### Computed densities of states near the Fermi level of crystals of three elements

The table lists the densities of states near the Fermi level of 9 crystals of three elements, calculated with LDA in ABINIT. All calculations used structures previously relaxed with rev-vdW-DF2. Values of the mean atomic mass were taken from the formula of each crystal rather than from the calculations.

```
crystal          mean atomic mass (u)  DOS within 0.2 eV of the Fermi level (states/eV per atom)
B2SbN3 (Fmm2)                   30.90                                                      0.069
VMoS4 (P-6m2)                   45.86                                                      0.448
InBN2 (P-6m2)                   38.41                                                      0.110
TiReS4 (P-6m2)                  60.39                                                      0.706
ZnGeN2 (P-6m2)                  41.51                                                      0.369
BSbN2 (P-6m2)                   40.15                                                      0.476
GaCuO2 (Cmc2_1)                 41.32                                                      0.384
GeSn2C (P-6m2)                  80.52                                                      0.660
BSbN2 (R3m)                     40.15                                                      0.241
```

Crystals with a higher density of states near the Fermi level mostly showed a higher mean atomic mass as well. The comparison of BSbN2 (P-6m2) with ZnGeN2 ran counter to this: a density of states near the Fermi level of 0.476 states/eV per atom against 0.369 states/eV per atom came with a mean atomic mass of 40.15 u against 41.51 u, so the mean atomic mass of BSbN2 (P-6m2) was lower. Among these crystals, the density of states near the Fermi level was highest for TiReS4, with 0.706 states/eV per atom, and lowest for B2SbN3, with 0.069 states/eV per atom.